For 7 crystals of space group C222 that contain oxygen, we calculate the lattice parameter b, effective electron mass and lattice parameter a with PBEsol, running the calculations in SIESTA, and collect the results in the table below. We take the mean atomic mass straight from each formula rather than from the calculations.

```
crystal,b (Å),electron mass (mₑ),a (Å),mean atomic mass (u)
Zr3GeO8,10.448,1.633,5.547,39.52
Hf2GeO6,10.068,0.609,5.985,58.40
ZrSi2O6,9.869,0.607,5.208,27.04
HfSi2O6,9.804,0.535,5.197,36.74
Si2SnO6,9.381,1.633,5.258,30.10
Si2GeO6,8.992,1.596,5.154,24.98
Si2CO6,8.164,0.612,4.862,18.24
```

- Crystals with a higher mean atomic mass mostly have a larger lattice parameter b as well.
- With a mean atomic mass of 58.40 u, Hf2GeO6 outranks Zr3GeO8 at 39.52 u. Its lattice parameter b, however, comes out smaller: 10.068 Å for Hf2GeO6 against 10.448 Å for Zr3GeO8.
- Zr3GeO8 has the largest lattice parameter b in the table, 10.448 Å, while Si2CO6 has the smallest, 8.164 Å.